For this screening we calculated the minimum optical phonon frequency and minimum direct gap of 14 crystals that contain indium using PBE as implemented in the unnamed plane-wave code, and the results are collected in the table. The mean atomic mass listed for each crystal is fixed by its formula and is not an outcome of the calculations.

| crystal | structure | mean atomic mass (u) | min. optical phonon at Γ (cm⁻¹) | minimum direct gap (eV) |
|---|---|---|---|---|
| Sc2GaInO6 | Cm | 37 | 91 | 3.17 |
| YInO3 | R32 | 50 | 128 | 2.72 |
| ScInO3 | P6_3/mmc | 42 | 68 | 2.24 |
| Al2GaInP4 | P-4m2 | 45 | 71 | 1.65 |
| Al2GaInN4 | P-4m2 | 37 | 117 | 1.62 |
| Al3Ga2InN6 | P3m1 | 35 | 68 | 1.27 |
| In2S3 | Cc | 65 | 36 | 1.02 |
| InPO4 | Cmmm | 35 | −159 | 0.78 |
| GaIn2P3 | Imm2 | 65 | 67 | 0.66 |
| K2NaInAs2 | Ibam | 61 | 66 | 0.61 |
| Ga3In2N5 | C2 | 51 | 135 | 0.53 |
| GaIn3P4 | Cm | 67 | 53 | 0.49 |
| In2S3 | R-3 | 65 | 58 | 0.47 |
| InAsTeS2 | Imm2 | 76 | −155 | 0.27 |

The minimum direct gap spans from 0.27 eV for InAsTeS2 up to 3.17 eV for Sc2GaInO6. There is a general tendency for a larger minimum direct gap to come with a lower mean atomic mass, with some exceptions. Compare YInO3 with InPO4: the minimum direct gap is larger for YInO3 (2.72 eV against 0.78 eV), while the mean atomic mass is higher (50 u against 35 u). The mean minimum direct gap is 2.23 eV among the 4 crystals that contain oxygen and 0.86 eV among the rest. In the phonon table, a negative frequency stands for an imaginary one. It means the structure is not stable in this form.